### Table of formation energies for crystals of space group P2/m

This exercise uses calculated data for 7 crystals of space group P2/m. The table gives formation energies, obtained with r2SCAN in GPAW 26.7.0. The mean atomic masses require no calculation. They are taken from the formulas.

| crystal | mean atomic mass (u) | formation energy (eV/atom) |
|---|---|---|
| HfCd4SnO8 | 62.49 | -1.92 |
| ScInN2 | 46.95 | -1.02 |
| ZrPdTe2S2 | 86.16 | -0.73 |
| NiIrRu2Si8 | 56.48 | -0.35 |
| Sn3TeSe2 | 106.95 | -0.33 |
| TiTaNb2Re4 | 144.93 | -0.26 |
| CoNiAu2Sn4 | 123.30 | -0.12 |

The formation energy ranges from -1.92 eV/atom for HfCd4SnO8 to -0.12 eV/atom for CoNiAu2Sn4. So CoNiAu2Sn4 has the highest value, and HfCd4SnO8 has the lowest. A tendency appears when we sort by the formation energy. As the formation energy becomes higher, the mean atomic mass mostly becomes higher. An example against the trend is ScInN2 compared with HfCd4SnO8. With -1.02 eV/atom against -1.92 eV/atom, ScInN2 has the higher formation energy. Its mean atomic mass, however, is lower: 46.95 u against 62.49 u.